**Crystals of space group Pc compared by band gaps**

For this exercise we calculated the band gaps of 16 crystals of space group Pc with PBE, using CP2K 2026.2, and collected the results in the table. The crystal structures had been relaxed with PBEsol before these calculations. The mean atomic mass is included for comparison. It is taken from the formula and does not depend on the calculations.

```
crystal,mean atomic mass (u),band gap (eV)
HfNbO4,55.90,0.000
TaNbP2,83.95,0.000
Nb2AsP,72.93,0.000
Zr2TaNbC2N2,63.54,0.000
HfWO4,71.05,0.000
ZrHfSe4,97.60,0.335
ZrHfS4,66.33,0.663
CaZrCu2S4,48.33,0.826
BaHg2Si2Se7,95.62,1.068
Mg2SiSnN4,31.43,2.216
Zn2SiGeN4,35.94,2.730
ZrTiO4,33.85,2.881
TaAlO4,45.32,3.284
Mg2SiGeN4,25.67,3.446
MgZnSi2N4,25.24,3.593
SiGeO4,27.45,4.192
```

In most cases, the crystal with the higher mean atomic mass has the smaller band gap. A counterexample is found in BaHg2Si2Se7 and HfNbO4: 95.62 u against 55.90 u in mean atomic mass, so BaHg2Si2Se7 has the higher mean atomic mass, but 1.068 eV against 0.000 eV in band gap, so its band gap is larger.